Surface energy and mean nearest-neighbour distance of films with (010) faces that contain arsenic

Each of the 13 films with (010) faces that contain arsenic in the table was calculated with PET-OMAD-S in UPET, and the table gives the resulting surface energy and mean nearest-neighbour distance.

```
crystal          crystal structure    film  surface energy (J/m²)  mean nearest-neighbour distance (Å)
HfMoAs2(010)                  Imm2   5.3 Å                   2.15                                 2.54
Nb2AsP(010)                     Pc  19.1 Å                   1.98                                 2.52
Ga2InAsP2(010)                Imm2  12.0 Å                   0.82                                 2.40
GaIn2AsP2(010)                Imm2   6.2 Å                   0.71                                 2.48
AlGaInAs3(010)                Imm2   6.2 Å                   0.66                                 2.49
Ga3SbAs2(010)                 Imm2  12.6 Å                   0.65                                 2.48
Ga3SbAsP(010)                 Imm2   8.1 Å                   0.61                                 2.43
Al3InAs4(010)                   Cm   4.1 Å                   0.60                                 2.44
AlIn5As6(010)                   Cm   6.4 Å                   0.56                                 2.57
AlGaIn4As6(010)                 Cm  12.6 Å                   0.54                                 2.52
In3SbAsP(010)                 Imm2  10.9 Å                   0.50                                 2.62
Ga2In3As5(010)                  Cm   4.2 Å                   0.48                                 2.49
CuAsS(010)                    Pnma   5.6 Å                   0.44                                 2.20
```

Within this set, there is no evident tendency linking surface energy with mean nearest-neighbour distance. In mean nearest-neighbour distance, the table spans from CuAsS(010), at 2.20 Å, up to In3SbAsP(010), at 2.62 Å.